Band gap and formation energy of crystals that contain sodium

Consider the 17 crystals that contain sodium in the table below, whose band gap and formation energy have been obtained from PBE calculations run in CP2K 2026.2. Note that the column for the mean atomic mass comes from the formula alone and not from the calculations. Calculations of this kind do not show whether all of these crystals can actually be made, and some of them exist only on paper.

| crystal | structure | mean atomic mass (u) | band gap (eV) | formation energy (eV/atom) |
|---|---|---|---|---|
| NaSn2As2 | R-3m | 82.1 | 0.000 | -0.2555 |
| NaCrP2S7 | C2 | 32.9 | 1.313 | -0.5434 |
| NaScAg2As2 | P-62m | 72.3 | 0.000 | -0.5645 |
| NaScAg2P2 | P-62m | 57.6 | 0.000 | -0.5787 |
| NaLiTe2 | P6_3/mmc | 71.3 | 0.000 | -0.6679 |
| Na2HgS2 | I4/mmm | 62.1 | 1.503 | -0.7999 |
| NaLiNb2S6 | R32 | 40.8 | 0.000 | -0.9021 |
| Na3PtO2 | P4_2/mnm | 49.3 | 0.000 | -0.9295 |
| Na3SrYSe4 | P-43m | 62.4 | 2.345 | -1.2478 |
| NaCoO2 | P6_3/mmc | 28.5 | 0.841 | -1.2925 |
| Na4MnNiCl8 | P2/m | 34.9 | 0.858 | -1.4888 |
| NaLi3C2O6 | C2/m | 13.7 | 4.010 | -1.7523 |
| NaLaS2 | R-3m | 56.5 | 2.469 | -1.8780 |
| Na2Al3AgO6 | C2/m | 27.6 | 2.105 | -2.2617 |
| K3NaTa2Nb2O12 | P-4m2 | 44.0 | 1.782 | -2.6102 |
| Na4LiF5 | I4/mmm | 19.4 | 6.044 | -2.7211 |
| NaYZr2O6 | Amm2 | 39.0 | 3.404 | -3.1002 |

Of all the crystals in the table, NaSn2As2 has the highest formation energy, -0.2555 eV/atom, and NaYZr2O6 the lowest, -3.1002 eV/atom. As a rule, though not without exceptions, a larger band gap goes together with a lower formation energy in this table. A case that runs against it is NaCrP2S7, whose band gap of 1.313 eV exceeds the 0.000 eV of Na3PtO2, while its formation energy of -0.5434 eV/atom is higher than the value for Na3PtO2, -0.9295 eV/atom. We find another departure from the pattern in Na2HgS2 and NaCoO2. With 1.503 eV, the band gap of Na2HgS2 is larger than the 0.841 eV of NaCoO2, and yet the formation energy of Na2HgS2, -0.7999 eV/atom, is higher than that of NaCoO2, -1.2925 eV/atom. Averaging the formation energy over the 6 crystals that contain oxygen gives -1.9911 eV/atom, compared with -1.0589 eV/atom for the rest.